## Table of calculated density, transverse speed of sound and elastic constant C44 for crystals of three elements

For 16 crystals of three elements, the density, transverse speed of sound and elastic constant C44 given in the table were obtained from r2SCAN calculations performed with the unnamed code.

| crystal | density (g/cm³) | transverse speed of sound (km/s) | C44 (GPa) |
|---|---|---|---|
| Ag2AuSn (P-6m2) | 11.317 | 0.85 | 7 |
| Ga2HgTe4 (I-42m) | 6.225 | 1.63 | 18 |
| Cd5Se2S3 (I-4m2) | 5.072 | 1.79 | 24 |
| Na3BiO4 (I-42m) | 4.216 | 1.81 | 25 |
| Sn3PbS4 (Pm-3m) | 5.724 | 2.37 | 20 |
| Ti2VPt (Heusler) | 9.338 | 2.77 | 70 |
| HfSO (P2_13) | 8.209 | 2.81 | 66 |
| GaBSb2 (P3m1) | 5.802 | 2.84 | 40 |
| BaHfS3 (cubic perovskite) | 5.493 | 2.92 | 39 |
| TaNbN (P3m1) | 11.798 | 3.14 | 112 |
| LiZnAs (half-Heusler) | 4.750 | 3.14 | 52 |
| Ta2WN3 (P-62m) | 14.521 | 3.21 | 163 |
| Si4Ge5Sn (I-4m2) | 4.357 | 3.59 | 67 |
| TiAlCu (half-Heusler) | 4.763 | 3.63 | 65 |
| LiAl2Co (Heusler) | 4.054 | 4.39 | 115 |
| Ti4CN3 (P4/mmm) | 5.291 | 6.27 | 195 |

Across the table, the elastic constant C44 generally follows the transverse speed of sound: where the transverse speed of sound is higher, the elastic constant C44 is usually higher too. For LiZnAs and Ti2VPt the tendency does not hold. With 3.14 km/s, the transverse speed of sound of LiZnAs is higher than the 2.77 km/s of Ti2VPt, yet its elastic constant C44, 52 GPa, is lower than 70 GPa. A further exception concerns TiAlCu and TaNbN: although TiAlCu has the higher transverse speed of sound (3.63 km/s against 3.14 km/s), its elastic constant C44 of 65 GPa is lower than the 112 GPa found for TaNbN. For the 3 crystals that contain nitrogen, the mean elastic constant C44 amounts to 157 GPa, whereas the other crystals have a mean of 47 GPa.